Listed below are 9 crystals of space group P3m1 together with their bulk modulus, maximum zone-centre phonon frequency without LO shift and density, as obtained from calculations with PET-MAD-S 1.6 in UPET.

| crystal | bulk modulus (GPa) | max. phonon at Γ, no LO shift (cm⁻¹) | density (g/cm³) |
|---|---|---|---|
| AlGaBP3 | 97.82 | 708 | 3.19 |
| Al3GaB2N6 | 231.71 | 1190 | 3.89 |
| LiInTe2 | 23.68 | 369 | 4.76 |
| Zr2TaSi3C6 | 182.20 | 843 | 5.55 |
| Nb5MoAs3C3 | 200.02 | 628 | 8.07 |
| HfTi2MoN4 | 247.22 | 685 | 8.79 |
| HfWSi | 155.18 | 422 | 12.19 |
| Ta3WC2 | 265.98 | 644 | 15.46 |
| TaWC | 291.55 | 643 | 15.93 |

The density ranges from 3.19 g/cm³ for AlGaBP3 to 15.93 g/cm³ for TaWC. Crystals with a higher bulk modulus tend to have a higher density as well, although the relation is not strict. Against this tendency, Al3GaB2N6 has a higher bulk modulus than HfWSi (231.71 GPa and 155.18 GPa) but a lower density (3.89 g/cm³ and 12.19 g/cm³). Averaged over the 3 crystals that contain tungsten, the density is 14.53 g/cm³. The average for the other crystals is 5.71 g/cm³.